## Volume per atom and density for a set of crystals of space group P-4m2

For 11 crystals of space group P-4m2, the volume per atom and density were calculated with PBE. The calculations were run in VASP, and the results are collected in the table below. The mean atomic mass is determined by the formula and does not depend on the calculations.

| crystal | mean atomic mass (u) | volume per atom (Å³) | density (g/cm³) |
|---|---|---|---|
| Li | 7 | 20.2 | 0.57 |
| Al2O3 | 20 | 9.4 | 3.58 |
| CuGe2F4 | 41 | 13.6 | 4.97 |
| Ga4PN3 | 44 | 13.7 | 5.32 |
| Be3TeSe2 | 52 | 19.1 | 4.52 |
| GaAlAs2 | 62 | 23.6 | 4.33 |
| GaIn3P4 | 67 | 25.0 | 4.47 |
| GaIn5As6 | 91 | 28.8 | 5.26 |
| ZnGeSb2 | 95 | 29.6 | 5.36 |
| Cd3Te2S | 104 | 28.8 | 6.00 |
| ZnCd3Te4 | 114 | 34.5 | 5.50 |

The volume per atom ranges from 9.4 Å³ for Al2O3 to 34.5 Å³ for ZnCd3Te4. Crystals with a higher mean atomic mass tend to have a larger volume per atom as well.

The tendency does not hold for CuGe2F4 and Li. Of the two, CuGe2F4 has the higher mean atomic mass, at 41 u compared with 7 u. Its volume per atom, however, is smaller: 13.6 Å³ compared with 20.2 Å³. Among the 3 entries that contain tellurium, the mean volume per atom is 27.5 Å³. Among the other entries, it is 20.5 Å³.